Calculated work function and mean nearest-neighbour distance for films with (11-20) faces that contain carbon

Table of work function and mean nearest-neighbour distance, calculated with PBE in VASP 6.6.1, covering 11 films with (11-20) faces that contain carbon.

```
crystal         crystal structure                    film  work function (eV)  mean nearest-neighbour distance (Å)
SiC3(11-20)                   R3m                   8.5 Å                4.92                                1.590
SiC(11-20)                   P3m1                   4.6 Å                4.84                                1.687
TaSiC2(11-20)                P3m1                   4.8 Å                4.23                                1.895
Ti2CN(11-20)                 R-3m                   9.1 Å                3.63                                2.062
TiWC(11-20)                  P3m1                   7.5 Å                3.65                                2.068
Ta3V2C5(11-20)                  –   8 Å, V at the surface                4.00                                2.096
Si4GeC(11-20)                   –  7 Å, Ge at the surface                4.65                                2.122
ZrHfCN(11-20)                P3m1                   9.6 Å                3.49                                2.195
Zr3NbC4(11-20)               R-3m                   8.2 Å                3.41                                2.212
LuYC(11-20)                     –  7 Å, Lu at the surface                2.91                                2.273
Y2C(11-20)                      –   7 Å, Y at the surface                2.77                                2.294
```

There is a general tendency here for a larger work function to go with a smaller mean nearest-neighbour distance. Si4GeC(11-20) goes against this: its work function is larger than that of Ti2CN(11-20) (4.65 eV against 3.63 eV), yet its mean nearest-neighbour distance of 2.122 Å is larger than the 2.062 Å of Ti2CN(11-20). Of all entries, Y2C(11-20) shows the largest mean nearest-neighbour distance (2.294 Å) and SiC3(11-20) the smallest (1.590 Å).